For 20 crystals of three elements, the following table gives the bulk modulus, shear modulus, mean nearest-neighbour distance and transverse speed of sound as calculated with PET-OMAD-S in UPET 0.3.1.

| crystal | bulk modulus (GPa) | shear modulus (GPa) | mean nearest-neighbour distance (Å) | transverse speed of sound (km/s) |
|---|---|---|---|---|
| HfMoSi4 (Cmme) | 160 | 94 | 2.62 | 3.576 |
| Mg5TeSe4 (Imm2) | 43 | 13 | 2.59 | 1.936 |
| CdSnSb2 (I-42d) | 45 | 21 | 2.80 | 1.919 |
| AlIn4Sb5 (I-4m2) | 43 | 21 | 2.78 | 1.963 |
| ZrW3N4 (Pm-3m) | 372 | 115 | 2.18 | 2.864 |
| Pb2SeS (Fd-3m) | 51 | 24 | 2.98 | 1.742 |
| HfSi5C6 (R3) | 194 | 122 | 1.90 | 5.013 |
| NbAl2W5 (P-4m2) | 229 | 116 | 2.56 | 2.848 |
| Si4Ge5Sn (Imm2) | 70 | 38 | 2.42 | 2.949 |
| Cu2AgIr (P3m1) | 183 | 64 | 2.57 | 2.202 |
| HfWO5 (Pmc2_1) | 44 | 36 | 1.85 | 2.397 |
| InAg6Au (P4/mmm) | 112 | 35 | 2.88 | 1.741 |
| GaInN2 (P4/nmm) | 179 | 87 | 2.10 | 3.310 |
| Pb4IBr7 (Cm) | 16 | 6 | 3.02 | 1.002 |
| LiAl2Pt (Heusler) | 121 | 50 | 2.61 | 2.545 |
| RuTeSe (Pmn2_1) | 120 | 61 | 2.51 | 2.691 |
| Zr4CuAg (C2/m) | 106 | 35 | 2.87 | 2.143 |
| Ca3SbAs (Pmm2) | 30 | 11 | 2.96 | 1.939 |
| HfTiC2 (I4_1/amd) | 253 | 158 | 2.19 | 4.115 |
| Hf3NbN4 (Cmmm) | 255 | 152 | 2.22 | 3.461 |

On the whole, the transverse speed of sound falls as the mean nearest-neighbour distance rises, with some exceptions. The tendency does not hold for HfMoSi4 and HfWO5. With 2.62 Å against 1.85 Å, HfMoSi4 has the larger mean nearest-neighbour distance, yet its transverse speed of sound is higher: 3.576 km/s against 2.397 km/s. The mean nearest-neighbour distance hardly separates HfMoSi4 (2.62 Å) from Mg5TeSe4 (2.59 Å), yet their transverse speed of sound does: 3.576 km/s against 1.936 km/s. The mean nearest-neighbour distance is largest for Pb4IBr7, at 3.02 Å, and smallest for HfWO5, at 1.85 Å.